The table below lists the effective electron mass and band gap of 8 crystals of space group C222. All values were calculated with LAK in VASP. Before these calculations, the crystal structures had been relaxed with a different method, r2SCAN.

```
crystal    electron mass (mₑ)  band gap (eV)
Al2GaN3                 0.311           4.27
HfSn3O8                 0.336           3.36
ZrSi2O6                 0.567           5.14
Zr3HfO8                 0.672           4.69
HfTi3O8                 0.774           2.83
ZrHf2SiO8               0.863           4.67
Zr2HfTiO8               0.992           3.54
ZrHf2TiO8               1.012           3.57
```

The largest band gap belongs to ZrSi2O6 (5.14 eV), and the smallest to HfTi3O8 (2.83 eV). For this set of crystals, there is no clear link between the band gap and the effective electron mass. We can split the table into two groups: 3 crystals that contain titanium, with a mean band gap of 3.31 eV, and the rest, with a mean of 4.43 eV.